Below are 13 crystals that contain tin with their volume per atom, minimum optical phonon frequency and maximum zone-centre phonon frequency without LO shift, each calculated with PET-OMAD-S using UPET.

```json
[
  {"crystal": "Cs2Sn2BrCl5 (Cmmm)", "volume per atom (Å³)": 34.2, "min. optical phonon at Γ (cm⁻¹)": -30, "max. phonon at Γ, no LO shift (cm⁻¹)": 231.6},
  {"crystal": "CdSnBiAs (R3m)", "volume per atom (Å³)": 32.2, "min. optical phonon at Γ (cm⁻¹)": 31, "max. phonon at Γ, no LO shift (cm⁻¹)": 211.2},
  {"crystal": "Ge5Sn2Pb3 (R3m)", "volume per atom (Å³)": 30.4, "min. optical phonon at Γ (cm⁻¹)": 16, "max. phonon at Γ, no LO shift (cm⁻¹)": 208.9},
  {"crystal": "SnPbTeSe (P4/mmm)", "volume per atom (Å³)": 30.0, "min. optical phonon at Γ (cm⁻¹)": -78, "max. phonon at Γ, no LO shift (cm⁻¹)": 96.4},
  {"crystal": "Tl2SnSe3 (P-1)", "volume per atom (Å³)": 29.3, "min. optical phonon at Γ (cm⁻¹)": 17, "max. phonon at Γ, no LO shift (cm⁻¹)": 240.9},
  {"crystal": "Sn3P4 (P6_3/m)", "volume per atom (Å³)": 28.6, "min. optical phonon at Γ (cm⁻¹)": -107, "max. phonon at Γ, no LO shift (cm⁻¹)": 372.1},
  {"crystal": "HfGeSn2As4 (Cm)", "volume per atom (Å³)": 28.2, "min. optical phonon at Γ (cm⁻¹)": -54, "max. phonon at Γ, no LO shift (cm⁻¹)": 273.1},
  {"crystal": "SiSn (P3m1)", "volume per atom (Å³)": 26.9, "min. optical phonon at Γ (cm⁻¹)": 42, "max. phonon at Γ, no LO shift (cm⁻¹)": 434.9},
  {"crystal": "SiGe2Sn (P-4m2)", "volume per atom (Å³)": 24.6, "min. optical phonon at Γ (cm⁻¹)": 55, "max. phonon at Γ, no LO shift (cm⁻¹)": 357.1},
  {"crystal": "Ge3SnSe4 (Cmmm)", "volume per atom (Å³)": 22.6, "min. optical phonon at Γ (cm⁻¹)": -87, "max. phonon at Γ, no LO shift (cm⁻¹)": 162.2},
  {"crystal": "WSiSn (Cm)", "volume per atom (Å³)": 16.3, "min. optical phonon at Γ (cm⁻¹)": 75, "max. phonon at Γ, no LO shift (cm⁻¹)": 382.8},
  {"crystal": "CdSnF6 (R-3)", "volume per atom (Å³)": 15.6, "min. optical phonon at Γ (cm⁻¹)": 93, "max. phonon at Γ, no LO shift (cm⁻¹)": 584.9},
  {"crystal": "SnSiO4 (I4_1/amd)", "volume per atom (Å³)": 10.7, "min. optical phonon at Γ (cm⁻¹)": 130, "max. phonon at Γ, no LO shift (cm⁻¹)": 977.3}
]
```

As a rule, the volume per atom is smaller where the maximum zone-centre phonon frequency without LO shift is higher, with some exceptions. One exception is Tl2SnSe3, with a maximum zone-centre phonon frequency without LO shift of 240.9 cm⁻¹ and a volume per atom of 29.3 Å³, compared with Ge3SnSe4, with a maximum zone-centre phonon frequency without LO shift of 162.2 cm⁻¹ and a volume per atom of 22.6 Å³. Its maximum zone-centre phonon frequency without LO shift is higher, but its volume per atom is larger. Crystals that contain silicon, 4 in this table, average 19.6 Å³ in volume per atom, while the others average 27.9 Å³. The volume per atom spans from 10.7 Å³ for SnSiO4 to 34.2 Å³ for Cs2Sn2BrCl5. In the phonon table, a negative frequency stands for an imaginary one. Any such entry means the structure is not stable in this form.